Below, 10 crystals of space group P-6m2 are compared by their elastic constant C11, formation energy and shear modulus, each calculated with MACE-MPA-0 as implemented in MACE.

| crystal | C11 (GPa) | formation energy (eV/atom) | shear modulus (GPa) |
|---|---|---|---|
| CuAgBi2O4 | 105.1 | -0.9539 | 19 |
| Nb2AsP | 269.4 | -0.8482 | 112 |
| HfMo2N3 | 494.2 | -0.6620 | 152 |
| La2CuAgSi2 | 123.5 | -0.5591 | 32 |
| TaAlMoC | 342.1 | -0.3652 | 98 |
| Sc2Zr2GaIn | 140.4 | -0.3234 | 44 |
| Rh6WMo | 551.4 | -0.2545 | 150 |
| LuCo4Ni | 251.6 | -0.1715 | 66 |
| Zn4Bi3Sb | 56.3 | 0.0947 | 9 |
| Ge3Pb | 79.7 | 0.1589 | 17 |

Broadly, crystals with a higher elastic constant C11 also tend to have a higher shear modulus. TaAlMoC does not fit this tendency: its elastic constant C11 is higher than that of Nb2AsP (342.1 GPa against 269.4 GPa), yet its shear modulus is lower (98 GPa against 112 GPa).

It is worth keeping in mind that such calculations say nothing about whether every one of these crystals can be made. Some are known only on paper.